### Calculated density of states near the Fermi level, mean nearest-neighbour distance and work function across films that contain gallium

The table lists 7 films that contain gallium. For each one it gives the density of states near the Fermi level, mean nearest-neighbour distance and work function. All values were calculated with PBE in Quantum ESPRESSO.

```
crystal           crystal structure                     film  DOS within 0.2 eV of the Fermi level (states/eV per atom)  mean nearest-neighbour distance (Å)  work function (eV)
La3Ga(111)               Cu3Au type                    5.7 Å                                                      1.299                                 3.15               3.014
Ga3In3Bi4P2(001)                  –   15 Å, P at the surface                                                      0.423                                 2.89               5.230
LaGa2(10-11)                      –   9 Å, Ga at the surface                                                      0.682                                 2.75               3.741
Li2GaPTe(110)                     –  10 Å, Li at the surface                                                      0.244                                 2.54               4.579
GaAlP2(0001)                      –  13 Å, Al at the surface                                                      0.646                                 2.35               4.366
GaW4S8(001)                   F-43m                    9.8 Å                                                      0.358                                 2.34               4.617
GaBP2(0001)                       –   13 Å, B at the surface                                                      0.449                                 2.26               3.903
```

Crystals with a larger work function mostly have a lower density of states near the Fermi level. The rule is not strict, though. The tendency does not hold for Ga3In3Bi4P2(001) and Li2GaPTe(110). With 5.230 eV against 4.579 eV, Ga3In3Bi4P2(001) has the larger work function, but with 0.423 states/eV per atom against 0.244 states/eV per atom, its density of states near the Fermi level is higher. The density of states near the Fermi level ranges from 0.244 states/eV per atom for Li2GaPTe(110) up to 1.299 states/eV per atom for La3Ga(111).